## Computed elastic constant C12, Poisson's ratio and density of crystals that contain indium

Gathered in the table are 11 crystals that contain indium, together with their elastic constant C12, Poisson's ratio and density as calculated with CP2K using LDA.

```
crystal     structure  C12 (GPa)  Poisson's ratio  density (g/cm³)
GaInSe2        P4/mmm      59.03             0.33            6.479
CuInS2          I-42d      70.21             0.34            4.961
In2S3           P-3m1      42.56             0.28            4.981
AlInO3            R3c     159.96             0.26            6.327
GaIn2Bi2P       I-4m2      28.06             0.30            6.816
In3SbAs2        I-4m2      26.82             0.30            5.758
GaInS2            R3m      30.51             0.26            4.567
GaInSe2           R3m      24.72             0.25            5.488
AlGaInAs3        P3m1      41.83             0.27            5.032
Al2GaIn3P6       P3m1      50.25             0.28            4.048
GaIn2AsP2       I-4m2      31.37             0.28            5.048
```

Within this table, the density and the Poisson's ratio show no clear relation to each other. Averaged over the 3 crystals that contain sulfur, the density is 4.836 g/cm³, while the other crystals average 5.625 g/cm³.